Crystals that contain zinc: formation energy, mean nearest-neighbour distance and density

We calculate the formation energy, mean nearest-neighbour distance and density of 11 crystals that contain zinc with MACE-MPA-0 in MACE 0.3.16, and the following table reports the results. The calculations do not produce the mean atomic mass. We obtain it from the formula.

| crystal | structure | formation energy (eV/atom) | mean nearest-neighbour distance (Å) | density (g/cm³) | mean atomic mass (u) |
|---|---|---|---|---|---|
| ZnCo3C | Pm-3m | −0.03 | 2.0221 | 8.10 | 50.8 |
| ZnCdO2 | I4_1/amd | −1.26 | 2.1123 | 7.29 | 52.4 |
| Zn4CuO5 | Imm2 | −1.34 | 1.9930 | 5.44 | 40.5 |
| Zn4As2S | P4/mmm | 0.00 | 2.5681 | 5.27 | 63.3 |
| MgZn7O8 | Pm | −1.72 | 2.0003 | 5.11 | 38.1 |
| YZnPO | R-3m | −1.93 | 2.3519 | 4.93 | 50.3 |
| Zn3SeS2 | Imm2 | −0.78 | 2.3784 | 4.40 | 56.5 |
| Mg2Zn3O5 | I-4m2 | −2.04 | 1.9956 | 4.37 | 32.5 |
| Li2Nb2ZnO7 | I4/mmm | −2.22 | 2.0529 | 4.22 | 31.4 |
| Mg2ZnCdSe4 | Cm | −0.96 | 2.5596 | 4.16 | 67.8 |
| ZnBe3O4 | Pm | −2.45 | 1.6902 | 3.90 | 19.6 |

As a rule, though not without exception, the crystals with the larger mean nearest-neighbour distance also show the higher mean atomic mass. One exception concerns Li2Nb2ZnO7 and Zn4CuO5: Li2Nb2ZnO7 has the larger mean nearest-neighbour distance, 2.0529 Å compared with 1.9930 Å, but its mean atomic mass, 31.4 u, is lower than the 40.5 u of Zn4CuO5. A near match in mean nearest-neighbour distance between ZnCo3C (2.0221 Å) and Li2Nb2ZnO7 (2.0529 Å) does not carry over to the mean atomic mass, which is 50.8 u for the one and 31.4 u for the other.